Minimum direct gaps for a set of crystals of two elements

For 9 crystals of two elements, the minimum direct gaps given here were calculated with PBE0@PBE, using GPAW. The structural parameters on which these values rest were obtained in an earlier relaxation with r2SCAN+D3(BJ). The column giving the mean atomic mass follows from the formula and therefore carries no computational uncertainty.

```
crystal,structure,mean atomic mass (u),minimum direct gap (eV)
LiCl,I4/mmm,21.20,8.1
BeCl2,Ibam,26.64,8.8
AlSe,C2/m,52.98,3.5
TeCl4,I4_1/amd,53.88,4.7
SnS2,CdI2 type,60.94,3.5
TeBr4,I4_1/amd,89.44,3.9
In2Te5,Cmc2_1,123.95,2.1
TeI4,I4_1/amd,127.04,3.1
AuBr,P4_2/ncm,138.44,3.2
```

The largest minimum direct gap in the table belongs to BeCl2 (8.8 eV), the smallest to In2Te5 (2.1 eV). Crystals with a larger minimum direct gap tend, on the whole, to have a lower mean atomic mass. AuBr and In2Te5 illustrate that the relation is not strict: AuBr has the larger minimum direct gap of the two (3.2 eV against 2.1 eV), yet the higher mean atomic mass (138.44 u against 123.95 u). For the subset of 3 crystals that contain chlorine, the average minimum direct gap amounts to 7.2 eV, whereas the other crystals give an average of 3.2 eV.